Below are 11 crystals of space group F-43m that contain oxygen. For each, the lattice parameter a and band gap were calculated. The calculations used PBE in Quantum ESPRESSO 7.5.

```
crystal      a (Å)  band gap (eV)
MgIn4CdO8   9.1903            1.4
K2ZrZnO4    8.9527            1.8
CaSO4       8.5328            5.0
Zn4SiSnO8   8.5277            1.3
HgSO4       8.5208            1.4
KSrZrBiO6   8.3818            1.2
KSrTiBiO6   8.1567            0.6
CaZrRuPbO6  8.0896            0.0
SrTiNbSnO6  8.0098            0.0
SrCaHfAlO6  7.9009            0.0
SrCaZrFeO6  7.8779            0.0
```

MgIn4CdO8 has the largest lattice parameter a in the table, at 9.1903 Å. SrCaZrFeO6 has the smallest, at 7.8779 Å. Where the lattice parameter a is larger, the band gap is mostly larger too.

MgIn4CdO8 and CaSO4 break the tendency. With 9.1903 Å, the lattice parameter a of MgIn4CdO8 is larger than the 8.5328 Å of CaSO4. Its band gap, 1.4 eV, is smaller than the 5.0 eV of CaSO4. CaSO4 and Zn4SiSnO8 have nearly the same lattice parameter a, 8.5328 Å and 8.5277 Å. Their band gap differs clearly, 5.0 eV against 1.3 eV.

Not every crystal here is known to be makeable. Some exist only on paper. Calculations like these cannot settle that.